## Table of change in volume per atom and distance to the site's neighbours for point defects in crystals that contain iron

The following table gives calculated change in volume per atom and distance to the site's neighbours for 11 point defects in crystals that contain iron. The calculations used PET-OMat-S as implemented in UPET.

```
crystal,crystal structure,defect,change in volume (%),mean distance to neighbours (Å)
FeAl2O4,spinel,"Au-doped, cell of 28 atoms",2.654,2.159
CrAl2FeCo4,R-3m,12.5% Cd,1.568,2.573
FeCo4Ni3,P3m1,6.25% Ga,1.513,2.517
FeCo3S8,R-3,"Cl-doped, cell of 24 atoms",0.869,2.406
Mn3Fe4,R-3m,25% Co,0.749,2.441
GaFe6Bi,P-6m2,"Cu-doped, cell of 24 atoms",0.313,2.686
La3FeO6,R3,16.7% N,0.036,1.835
Fe4CoNiPt2,Amm2,12.5% Ga,-0.402,2.552
Fe5Co3,Im-3m,"Mn-doped, cell of 32 atoms",-0.475,2.447
AlFe,CsCl type,"Si-doped, cell of 32 atoms",-0.731,2.393
LiFeAs,P4/nmm,"Ni-doped, cell of 24 atoms",-2.887,2.652
```

Of all entries, the largest change in volume per atom belongs to Au-doped FeAl2O4 (2.654 %) and the smallest change in volume per atom to Ni-doped LiFeAs (-2.887 %). The distance to the site's neighbours does not follow the change in volume per atom in any evident manner here.